The table below lists the minimum direct gap, ionisation energy and electron affinity of 10 films that contain cadmium, calculated at the PBE level with GPAW 26.7.0. Structural relaxation was carried out separately, with PBEsol, prior to these calculations.

| crystal | crystal structure | film | minimum direct gap (eV) | ionisation energy (eV) | electron affinity (eV) |
|---|---|---|---|---|---|
| CaCd2Sb2(0001) | – | 8 Å, Cd at the surface | 0.7 | 4.08 | 3.4 |
| Cd2SnO4(010) | Pbam | 5.0 Å | 0.9 | 5.63 | 4.7 |
| CdHgTeS(11-20) | P3m1 | 8.7 Å | 1.1 | 5.47 | 4.3 |
| Cd2HgTe2Se(11-20) | P3m1 | 9.0 Å | 1.1 | 5.20 | 4.1 |
| Cd2PI(11-20) | P3m1 | 8.7 Å | 1.4 | 5.22 | 3.8 |
| CdS(110) | zinc blende | 18.6 Å | 1.4 | 5.97 | 4.6 |
| ZnCd2SeS2(010) | Imm2 | 18.2 Å | 1.4 | 5.75 | 4.3 |
| CdZnS2(11-20) | P3m1 | 7.9 Å | 2.2 | 6.12 | 3.9 |
| ZnCdF4(100) | Cmmm | 13.9 Å | 2.5 | 8.35 | 5.9 |
| ZnCdTeSe(11-20) | P3m1 | 4.3 Å | 2.6 | 5.68 | 3.0 |

There is a general tendency for the minimum direct gap to be larger where the ionisation energy is higher. Cd2SnO4(010) and Cd2PI(11-20) are an exception: the ionisation energy of Cd2SnO4(010) is higher (5.63 eV against 5.22 eV), but its minimum direct gap of 0.9 eV is smaller than that of Cd2PI(11-20) (1.4 eV). Of the crystals listed, ZnCdTeSe(11-20) has the largest minimum direct gap (2.6 eV) and CaCd2Sb2(0001) the smallest (0.7 eV).